Table of computed maximum zone-centre phonon frequency without LO shift and Debye temperature for crystals of four elements

For 16 crystals of four elements, the maximum zone-centre phonon frequency without LO shift and Debye temperature given here were obtained from calculations with PBEsol, performed in VASP 6.6.1.

```
crystal              max. phonon at Γ, no LO shift (cm⁻¹)  elastic Debye temperature (K)
Mg3HgSeS3 (P3m1)                                      374                          236.5
GaHgSbS (R3m)                                         311                          212.8
NaLi2LaSb2 (P-3m1)                                    353                          297.7
Sr2TiPbO6 (Fm-3m)                                     793                          470.3
TaNb2CN2 (P-6m2)                                      675                          659.2
Y2AlInN4 (P2/m)                                       624                          543.9
ZrTiNbN3 (I4mm)                                       609                          710.7
ScAl2InO6 (R3)                                        686                          683.1
Ga2BSbAs2 (I-4m2)                                     550                          331.4
Al2InSbP2 (Imm2)                                      424                          335.2
CaPbC2O6 (R-3)                                       1416                          334.0
BaNa4S2Cl2 (P4/mmm)                                   321                          195.4
Ga5Sb2As2P (R3m)                                      342                          298.8
TaNbW2O8 (Cmm2)                                       769                          531.3
SrZnNF (P4/nmm)                                       436                          318.4
Zn2CdHgS4 (P3m1)                                      333                          245.4
```

The highest Debye temperature in the table belongs to ZrTiNbN3, with 710.7 K. The lowest Debye temperature is that of BaNa4S2Cl2, with 195.4 K. Crystals with a higher Debye temperature generally have a higher maximum zone-centre phonon frequency without LO shift as well, although the relation is not strict. A counterexample is provided by ZrTiNbN3 and CaPbC2O6. With a Debye temperature of 710.7 K, ZrTiNbN3 exceeds the 334.0 K of CaPbC2O6 in this respect, yet its maximum zone-centre phonon frequency without LO shift is lower: 609 cm⁻¹, as opposed to 1416 cm⁻¹ for CaPbC2O6. In the comparison of TaNb2CN2 with Sr2TiPbO6, the expected relation is again not observed: TaNb2CN2 shows the higher Debye temperature (659.2 K versus 470.3 K), and yet its maximum zone-centre phonon frequency without LO shift of 675 cm⁻¹ is lower than the value of 793 cm⁻¹ for Sr2TiPbO6. With Debye temperatures of 335.2 K and 334.0 K, Al2InSbP2 and CaPbC2O6 are nearly alike in this respect. Their maximum zone-centre phonon frequencies without LO shift, however, are 424 cm⁻¹ and 1416 cm⁻¹ respectively. On average, the Debye temperature is 633.7 K for the 3 crystals that contain niobium and 346.4 K for the others.